Calculated values (HSE06, PySCF) of the minimum direct gaps are listed for 12 crystals of space group P3m1. Structural relaxation was done separately, with r2SCAN. The column of mean atomic mass is derived from the formula alone.

| crystal | mean atomic mass (u) | minimum direct gap (eV) |
|---|---|---|
| ZnHg2Te3 | 141.56 | 0.3 |
| Zn3HgTe4 | 113.39 | 1.1 |
| InAlSb2 | 96.33 | 0.9 |
| ZnHg2S3 | 93.79 | 0.7 |
| Zn2Hg2SeS3 | 88.39 | 0.9 |
| BaTiSe3 | 84.42 | 1.3 |
| AlInAsP | 61.92 | 1.9 |
| YScInN3 | 48.45 | 3.1 |
| YGaN2 | 46.66 | 2.1 |
| Si3Ge | 39.22 | 1.4 |
| YGa2BN4 | 36.90 | 2.7 |
| ScGaN2 | 35.67 | 3.3 |

The mean atomic mass tends to be lower where the minimum direct gap is larger. Counterexample: Zn3HgTe4 and ZnHg2S3. Minimum direct gap: 1.1 eV and 0.7 eV. Mean atomic mass: 113.39 u and 93.79 u. So Zn3HgTe4 has the larger minimum direct gap and yet the higher mean atomic mass. Mean minimum direct gap: 2.8 eV for the 4 crystals that contain nitrogen, 1.1 eV for the rest. Range of the minimum direct gap: from 0.3 eV for ZnHg2Te3 to 3.3 eV for ScGaN2.